For 16 crystals that contain manganese, we calculated the net spin moments per atom with RPBE, running GPAW. Here is what came out. The crystal structures were relaxed beforehand with PBE. We did not calculate the mean atomic mass. It is simply worked out from the formula.

\begin{tabular}{lrr}
\hline
crystal & net moment per atom (μB) & mean atomic mass (u) \\
\hline
MnCu2SnSe2S2 (Fmm2) & 0.611 & 65.4 \\
Na2Li4MnCl8 (I4/mmm) & 0.333 & 27.5 \\
MnCo2Sb (Heusler) & 1.483 & 73.6 \\
Mn3S4 (Fd-3m) & 1.806 & 41.9 \\
MnCu2SnS4 (I-42m) & 0.615 & 53.6 \\
Li2V3MnO8 (R3m) & 0.571 & 25.0 \\
Na6MnCl8 (Fm-3m) & 0.333 & 31.8 \\
MnH4Cl2O2 (C2/m) & 0.556 & 18.0 \\
MnS2 (Pnnm) & 0.000 & 39.7 \\
MnZnS2 (Cm) & 0.000 & 46.1 \\
MnCdTe2 (I-42d) & 0.000 & 105.6 \\
Li6MnCl8 (Fm-3m) & 0.333 & 25.3 \\
MnFeB2 (Pmn2\_1) & 0.798 & 33.1 \\
Na4Li2MnCl8 (I4/mmm) & 0.333 & 29.6 \\
MnCu2SnSe4 (I-42m) & 0.604 & 77.1 \\
Mn4ZnO8 (C2/m) & 0.145 & 31.8 \\
\hline
\end{tabular}

We see no clear relation between the mean atomic mass and the net spin moment per atom in this table.